The table lists the band gaps of 8 crystals of three elements, calculated with HSE06@PBE in GPAW. Before the calculations reported here, each structure was relaxed using PBEsol. Unlike the other columns, the mean atomic mass requires no calculation beyond the formula.

```json
[
  {"crystal": "Ge3PbSe4 (Cm)", "band gap (eV)": 0.54, "mean atomic mass (u)": 92.6},
  {"crystal": "BiAsO4 (I4_1/a)", "band gap (eV)": 4.15, "mean atomic mass (u)": 58.0},
  {"crystal": "ZrHfO4 (I4_1/a)", "band gap (eV)": 6.28, "mean atomic mass (u)": 55.6},
  {"crystal": "RbIO3 (R3m)", "band gap (eV)": 3.44, "mean atomic mass (u)": 52.1},
  {"crystal": "Al6As5P (Cm)", "band gap (eV)": 2.09, "mean atomic mass (u)": 47.3},
  {"crystal": "Si2PbN4 (Pm)", "band gap (eV)": 1.89, "mean atomic mass (u)": 45.6},
  {"crystal": "Na3AsS4 (I-43m)", "band gap (eV)": 2.52, "mean atomic mass (u)": 34.0},
  {"crystal": "NaLiH2 (P4/mmm)", "band gap (eV)": 4.71, "mean atomic mass (u)": 8.0}
]
```

The band gap is largest for ZrHfO4 and smallest for Ge3PbSe4, at 6.28 eV and 0.54 eV respectively. The mean atomic mass does not follow the band gap in any consistent way here. Averaged over the 3 crystals that contain oxygen, the band gap is 4.62 eV. The average over the others is 2.35 eV.